### The volume per atom and formation energy of crystals that contain arsenic

For 13 crystals that contain arsenic, the volume per atom and formation energy were calculated with SevenNet-l3i5 using SevenNet 0.13.0, and the results are collected in the table below. Unlike the other columns, the mean atomic mass is not calculated but is determined by the formula alone.

| crystal | structure | volume per atom (Å³) | mean atomic mass (u) | formation energy (eV/atom) |
|---|---|---|---|---|
| Mg10AlAs | Amm2 | 21.76 | 28.75 | -0.02 |
| Sc6AsN5 | P31m | 16.01 | 34.56 | -1.54 |
| Al6As5P | P3m1 | 23.01 | 47.29 | -0.53 |
| PbAs2O6 | P-31m | 13.26 | 50.34 | -1.28 |
| AlGa4SbAs2P2 | Cm | 23.55 | 63.94 | -0.35 |
| Mn3Fe2RuAs3 | Amm2 | 13.58 | 66.93 | -0.25 |
| GaInAsN | Pm | 19.18 | 68.37 | -0.01 |
| ZnGeAs2 | Ama2 | 23.69 | 71.96 | -0.14 |
| Al5GaSb5As | Pm | 29.14 | 74.03 | -0.20 |
| Ga4SbAs3 | Cm | 25.23 | 78.18 | -0.26 |
| Ga2SbAs | P-6m2 | 22.48 | 84.03 | 0.03 |
| In5As4N | Cm | 26.10 | 88.78 | -0.10 |
| InTlAs2 | P-4m2 | 30.86 | 117.26 | -0.05 |

Crystals with a larger volume per atom tend to have a higher mean atomic mass as well, although the relation is not strict. The tendency does not hold for Mg10AlAs and PbAs2O6. The volume per atom is 21.76 Å³ for Mg10AlAs and 13.26 Å³ for PbAs2O6, but the mean atomic mass of Mg10AlAs, 28.75 u, is lower than the 50.34 u of PbAs2O6.